Results for crystals that contain yttrium: static permittivity, formation energy and electronic permittivity

Calculated with LDA in the unnamed code, the static permittivity, formation energy and electronic permittivity of 6 crystals that contain yttrium are collected in the table below.

| crystal | structure | static relative permittivity | formation energy (eV/atom) | electronic relative permittivity |
|---|---|---|---|---|
| NaYAsBr | R3m | 14.3 | −1.43 | 6.841 |
| Y2ScInN4 | R-3m | 51.1 | −1.56 | 9.857 |
| Y2ScGaN4 | R-3m | 54.9 | −1.60 | 10.421 |
| YScV2O8 | I-4 | 20.1 | −3.26 | 5.671 |
| YVO4 | I4_1/a | 15.7 | −3.34 | 5.130 |
| LaYO3 | P-3m1 | 22.7 | −3.78 | 4.756 |

The electronic permittivity and the formation energy mostly rise together across the table. Y2ScGaN4 and NaYAsBr run against this tendency: Y2ScGaN4 has the higher electronic permittivity (10.421 against 6.841), yet its formation energy is lower, −1.60 eV/atom against −1.43 eV/atom. Of the crystals listed, 3 contain oxygen. Their mean formation energy is −3.46 eV/atom, while that of the others is −1.53 eV/atom.

Not all of these crystals are necessarily makeable, and calculations like these cannot tell. Some exist only on paper.